This table holds the calculated ionisation energy, band gap and electron affinity of 15 films with (100) faces. The calculations were done in CP2K at the PBE+D3(BJ) level. For the geometry, we used structures that had already been relaxed with PBE.

| crystal | crystal structure | film | ionisation energy (eV) | band gap (eV) | electron affinity (eV) |
|---|---|---|---|---|---|
| ZnSnN2(100) | Pca2_1 | 8.9 Å | 5.066 | 0.17 | 4.897 |
| Al2In3Sb3As2(100) | Imm2 | 8.9 Å | 4.729 | 0.74 | 3.991 |
| BaCdSbF(100) | P4/nmm | 9.3 Å | 3.147 | 0.80 | 2.346 |
| GaInN2(100) | Pmn2_1 | 6.8 Å | 5.549 | 0.89 | 4.656 |
| LaCuSO(100) | P4/nmm | 6.0 Å | 3.625 | 0.96 | 2.668 |
| AlIn4P5(100) | I-4 | 18.5 Å | 4.386 | 1.01 | 3.377 |
| Bi2Se3(100) | Pnma | 5.8 Å | 5.497 | 1.02 | 4.478 |
| Zn5TeSe2S2(100) | I-4m2 | 6.1 Å | 5.217 | 1.47 | 3.749 |
| Na4AgCl5(100) | Immm | 6.0 Å | 4.979 | 1.47 | 3.510 |
| Ag2IBr(100) | P4/nmm | 8.6 Å | 5.754 | 1.52 | 4.238 |
| Al2GaAsN2(100) | P2_1 | 5.2 Å | 5.496 | 1.58 | 3.920 |
| Ga2O3(100) | C2/m | 18.2 Å | 7.149 | 1.94 | 5.211 |
| Al2InAs2P(100) | Imm2 | 4.1 Å | 5.675 | 1.94 | 3.736 |
| SnSiO4(100) | P2_1 | 13.9 Å | 8.053 | 2.60 | 5.454 |
| CsLiTeO4(100) | I-4 | 12.1 Å | 6.606 | 2.71 | 3.893 |

Of all crystals here, BaCdSbF(100) comes out with the lowest ionisation energy, 3.147 eV. At the other end is SnSiO4(100), with 8.053 eV. Crystals with a larger band gap mostly have a higher ionisation energy as well. An exception: Na4AgCl5(100) has a band gap of 1.47 eV and GaInN2(100) one of 0.89 eV, so the band gap of Na4AgCl5(100) is larger. Even so, the ionisation energy of Na4AgCl5(100) (4.979 eV) is lower than that of GaInN2(100) (5.549 eV). The 4 crystals that contain oxygen have a mean ionisation energy of 6.358 eV, while the others average 5.045 eV.